## Crystals that contain tantalum: densities of states near the Fermi level

The data set covers 12 crystals that contain tantalum. Their densities of states near the Fermi level are computed values, from LDA calculations run in GPAW. The calculations use structures previously relaxed with a different method, PBEsol. Mean atomic mass depends only on the formula, so it is listed as given rather than computed.

\begin{tabular}{lrr}
\hline
crystal & DOS within 0.2 eV of the Fermi level (states/eV per atom) & mean atomic mass (u) \\
\hline
TaNbN2 (P-6m2) & 0.087 & 75.47 \\
Ta2AlC (P6\_3/mmc) & 0.341 & 100.22 \\
TaMoC2 (P4/mmm) & 0.456 & 75.23 \\
TaNbO4 (Cmmm) & 0.481 & 56.31 \\
TaGeSnC (P3m1) & 0.510 & 96.08 \\
TaPt2Te6 (C2/m) & 0.511 & 148.52 \\
TaVBe2Ga2 (P-6m2) & 0.615 & 64.89 \\
TaVMoC2 (R3m) & 0.626 & 70.37 \\
Ti2TaC2 (P6\_3/mmc) & 0.633 & 60.14 \\
Ta3Co3SiGe2 (P-6) & 0.789 & 99.22 \\
TaCo6W (P-6m2) & 0.950 & 89.80 \\
Ta3Nb3Sn2 (R32) & 1.301 & 132.37 \\
\hline
\end{tabular}

At 1.301 states/eV per atom, the density of states near the Fermi level of Ta3Nb3Sn2 is the highest in the table, whereas that of TaNbN2, at 0.087 states/eV per atom, is the lowest. No consistent link between density of states near the Fermi level and mean atomic mass is apparent in these data.